## Change in volume per atom and substitution energy of aluminium-doped crystals that contain carbon

The table gives calculated change in volume per atom and substitution energy for 10 aluminium-doped crystals that contain carbon. The calculations were done in the unnamed code at the PBEsol level.

| crystal | crystal structure | defect | change in volume (%) | substitution energy (eV) |
|---|---|---|---|---|
| Si5SnC6 | Cm | Al-doped, cell of 48 atoms | −1.4 | −1.4 |
| Ge7SnC4 | Cm | Al-doped, cell of 36 atoms | −0.2 | −1.0 |
| Si3C | Pm | Al-doped, cell of 24 atoms | 1.3 | −0.6 |
| Ga2Mo2C | P6_3/mmc | Al-doped, cell of 40 atoms | 0.0 | 0.0 |
| Nb2GaC | P6_3/mmc | Al-doped, cell of 32 atoms | 0.1 | 0.1 |
| WMoSi2C4 | P3m1 | Al-doped, cell of 32 atoms | 0.9 | 0.8 |
| ZrSiC2 | R3m | Al-doped, cell of 28 atoms | 1.1 | 0.8 |
| HfSiC2 | P3m1 | Al-doped, cell of 72 atoms | 0.3 | 1.1 |
| Si6GeC3 | Cm | Al-doped, cell of 30 atoms | 6.9 | 1.2 |
| Si3CO8 | C2 | Al-doped, cell of 48 atoms | 1.6 | 2.2 |

Most of the time, the crystals whose substitution energy is higher are also the ones whose change in volume per atom is larger. One case that goes against this is Al-doped HfSiC2 compared with Al-doped Si3C. With a substitution energy of 1.1 eV against −0.6 eV, Al-doped HfSiC2 has the higher substitution energy, but its change in volume per atom of 0.3 % is smaller than the 1.3 % of Al-doped Si3C. Al-doped Si6GeC3 comes out with the largest change in volume per atom in the table, 6.9 %, while Al-doped Si5SnC6 has the smallest, −1.4 %.

For these neutral defects, the energies assume that atoms are exchanged with the pure elements.